## Crystals of space group F-43m compared by minimum direct gap and mean nearest-neighbour distance

Calculated values of minimum direct gap and mean nearest-neighbour distance for 13 crystals of space group F-43m are collected in the table. The calculations used PBE in VASP 6.6.1.

```json
[
  {"crystal": "GaCo4AuS8", "minimum direct gap (eV)": 0.577, "mean nearest-neighbour distance (Å)": 2.27},
  {"crystal": "Li5PO", "minimum direct gap (eV)": 0.621, "mean nearest-neighbour distance (Å)": 2.07},
  {"crystal": "KSrTiBiO6", "minimum direct gap (eV)": 0.641, "mean nearest-neighbour distance (Å)": 2.17},
  {"crystal": "Li5SbO", "minimum direct gap (eV)": 0.708, "mean nearest-neighbour distance (Å)": 2.13},
  {"crystal": "Ga8AsP7", "minimum direct gap (eV)": 1.330, "mean nearest-neighbour distance (Å)": 2.39},
  {"crystal": "BaHfMoO6", "minimum direct gap (eV)": 1.388, "mean nearest-neighbour distance (Å)": 2.06},
  {"crystal": "LaTiAlSnO6", "minimum direct gap (eV)": 2.133, "mean nearest-neighbour distance (Å)": 2.08},
  {"crystal": "LiLaHfTiO6", "minimum direct gap (eV)": 2.410, "mean nearest-neighbour distance (Å)": 2.13},
  {"crystal": "NaLaHfSnO6", "minimum direct gap (eV)": 2.910, "mean nearest-neighbour distance (Å)": 2.21},
  {"crystal": "GeCO4", "minimum direct gap (eV)": 3.157, "mean nearest-neighbour distance (Å)": 1.44},
  {"crystal": "ZnSO4", "minimum direct gap (eV)": 4.244, "mean nearest-neighbour distance (Å)": 1.55},
  {"crystal": "HfSiO4", "minimum direct gap (eV)": 4.784, "mean nearest-neighbour distance (Å)": 1.68},
  {"crystal": "BeSO4", "minimum direct gap (eV)": 6.114, "mean nearest-neighbour distance (Å)": 1.49}
]
```

On the whole, the crystals with a larger minimum direct gap are those with a smaller mean nearest-neighbour distance, with some exceptions. Compare NaLaHfSnO6 with Li5PO: NaLaHfSnO6 has the larger minimum direct gap, 2.910 eV against 0.621 eV, and still its mean nearest-neighbour distance (2.21 Å) is larger than that of Li5PO (2.07 Å). Ga8AsP7 shows the largest mean nearest-neighbour distance here (2.39 Å), GeCO4 the smallest (1.44 Å).